Table of surface energy and mean nearest-neighbour distance, films with (0001) faces

Set: 12 films with (0001) faces. Quantities: surface energy and mean nearest-neighbour distance. Source: PET-OMAD-S calculations in UPET.

```
crystal         crystal structure    film  surface energy (J/m²)  mean nearest-neighbour distance (Å)
TaSi2(0001)                P6_222   8.8 Å                  2.268                                2.552
GaP(0001)                    R-3m  12.9 Å                  1.203                                2.314
GaRu3(0001)              P6_3/mmc   6.5 Å                  1.978                                2.602
NbGe2(0001)                P6_222  11.3 Å                  1.668                                2.626
Ti3Ga(0001)              P6_3/mmc  11.5 Å                  1.884                                2.739
HfPd3(0001)              P6_3/mmc  16.3 Å                  1.683                                2.726
Al3Cu2(0001)                P-3m1  15.2 Å                  1.180                                2.472
Rh3W(0001)               P6_3/mmc   8.8 Å                  2.409                                2.557
InMo3Te3(0001)             P6_3/m   6.8 Å                  0.898                                2.758
In3Ni2(0001)                P-3m1  10.7 Å                  1.187                                2.616
Ag(0001)                 P6_3/mmc   4.7 Å                  0.969                                2.859
HfCu2P2(0001)               P-3m1  18.2 Å                  0.795                                2.327
```

The mean nearest-neighbour distance and the surface energy show no clear relation in this table. GaRu3(0001) and In3Ni2(0001) nearly match in mean nearest-neighbour distance (2.602 Å, 2.616 Å). In surface energy they are well apart (1.978 J/m², 1.187 J/m²).